The table below lists the band gap and volume per atom of 9 crystals that contain zinc, calculated with PBEsol in VASP 6.6.1.

| crystal | band gap (eV) | volume per atom (Å³) |
|---|---|---|
| Mg3ZnF8 (Cmmm) | 5.4 | 11.1 |
| ZnIn2GeO6 (P-6m2) | 0.0 | 12.0 |
| Zn2AlCu5 (I4/mmm) | 0.0 | 12.2 |
| TiZn2 (P6_3/mmc) | 0.0 | 14.4 |
| Nb4ZnAl6Ag2Si3 (Pmm2) | 0.0 | 15.5 |
| Zn6As3P (R-3m) | 0.0 | 19.4 |
| Zr5ZnPb3 (P6_3/mcm) | 0.0 | 21.4 |
| Zn2InCuSe4 (I-42m) | 0.3 | 23.3 |
| Zn3Cd3Te4SeS (Pm) | 0.2 | 28.3 |

The values of band gap show no clear dependence on volume per atom here. Of all entries, Zn3Cd3Te4SeS has the largest volume per atom, at 28.3 Å³, while Mg3ZnF8 has the smallest volume per atom, at 11.1 Å³.